For 6 crystals of three elements, the table gives effective hole mass, effective electron mass and band gap. The values come from mTASK calculations that I run in VASP. For the structures, I rely on relaxations done with r2SCAN before the present calculations. No calculation goes into the mean atomic mass. The formula fixes it.

```
crystal	hole mass (mₑ)	electron mass (mₑ)	mean atomic mass (u)	band gap (eV)
Mg4SeO3 (Pm-3m)	0.77	0.3	28.0	6.05
ZnSiO3 (R3c)	1.87	0.3	28.3	5.72
MgZnSe2 (R3m)	0.50	0.2	61.9	3.51
In2SeS2 (Imm2)	1.12	0.3	74.5	1.77
HfRhP (half-Heusler)	0.26	0.3	104.1	1.67
Ca3SiO (Imma)	0.19	0.2	32.9	0.98
```

The effective hole mass ranges from 0.19 mₑ for Ca3SiO up to 1.87 mₑ for ZnSiO3. I see a tendency for the effective hole mass to be larger in crystals whose band gap is larger. Compare Mg4SeO3 with ZnSiO3. The band gap is 6.05 eV for Mg4SeO3 and 5.72 eV for ZnSiO3. The effective hole mass is 0.77 mₑ and 1.87 mₑ. So Mg4SeO3 has the larger band gap and yet the smaller effective hole mass.